## Overview of the calculated volume per atom, maximum zone-centre phonon frequency without LO shift, minimum optical phonon frequency and density of states near the Fermi level of crystals that contain aluminium

Calculations with GAM in VASP were carried out for 8 crystals that contain aluminium. The resulting volume per atom, maximum zone-centre phonon frequency without LO shift, minimum optical phonon frequency and density of states near the Fermi level are summarized in the table.

| crystal | structure | volume per atom (Å³) | max. phonon at Γ, no LO shift (cm⁻¹) | min. optical phonon at Γ (cm⁻¹) | DOS within 0.2 eV of the Fermi level (states/eV per atom) |
|---|---|---|---|---|---|
| AlCuPt2 | I4/mmm | 14.22 | 308.72 | 109 | 0.22 |
| Al2NiAg | Heusler | 14.33 | 285.04 | 143 | 0.24 |
| TaAl3Ni2 | P4/mmm | 13.47 | 352.32 | 116 | 0.39 |
| AlCuPd2 | I4/mmm | 14.29 | 288.37 | 141 | 0.39 |
| NbAl3Ni2 | P4/mmm | 13.50 | 361.05 | 138 | 0.41 |
| Al2CoNi | Heusler | 11.87 | 348.58 | 213 | 0.54 |
| Al2NiRh | Heusler | 12.93 | 340.90 | 182 | 0.63 |
| AlCuRu2 | Heusler | 13.36 | 352.78 | 171 | 1.35 |

Values of the volume per atom range from 11.87 Å³ for Al2CoNi to 14.33 Å³ for Al2NiAg. Crystals with a larger volume per atom tend to have a lower density of states near the Fermi level. One deviation is seen for AlCuRu2 compared with Al2CoNi: the volume per atom is larger for AlCuRu2 (13.36 Å³) than for Al2CoNi (11.87 Å³), whereas the density of states near the Fermi level of AlCuRu2 (1.35 states/eV per atom) is higher than that of Al2CoNi (0.54 states/eV per atom). Averaged over the 3 crystals that contain copper, the volume per atom is 13.96 Å³. For the other crystals, the average is 13.22 Å³.